### Calculated effective hole mass and effective electron mass of crystals that contain phosphorus

This table collects calculated effective hole mass and effective electron mass for 11 crystals that contain phosphorus, obtained with TPSS in VASP. The crystal structures were relaxed beforehand with a different method, r2SCAN.

| crystal | hole mass (mₑ) | electron mass (mₑ) |
|---|---|---|
| Ga5InAs5P (Cm) | 0.10 | 0.04 |
| Ga5As4P (R3m) | 0.12 | 0.05 |
| AlGa4InAs5P (Cm) | 0.12 | 0.05 |
| Al2Ga3InAs5P (Cm) | 0.15 | 0.06 |
| Al2Ga2SbAs2P (Ama2) | 0.18 | 0.15 |
| Al2Ga2SbAs2P (Aem2) | 0.19 | 0.15 |
| Al8SbAs4PN2 (Fmm2) | 0.30 | 0.14 |
| Al2AsP (F-43m) | 0.30 | 0.31 |
| Al2AsP (Ima2) | 0.32 | 0.30 |
| Y2MgP2Br2 (R3m) | 1.70 | 0.40 |
| Li14P2N6O3 (P-3) | 2.35 | 0.63 |

The largest effective hole mass in the table belongs to Li14P2N6O3 (2.35 mₑ), the smallest to Ga5InAs5P (0.10 mₑ). Where the effective hole mass is larger, the effective electron mass is usually larger too. The tendency does not hold for Al8SbAs4PN2 and Al2Ga2SbAs2P (Ama2). With 0.30 mₑ against 0.18 mₑ, Al8SbAs4PN2 leads in effective hole mass, while its effective electron mass of 0.14 mₑ is smaller than the 0.15 mₑ of Al2Ga2SbAs2P (Ama2). Averaged over the 6 crystals that contain gallium, the effective hole mass is 0.14 mₑ, compared with 0.99 mₑ for the rest.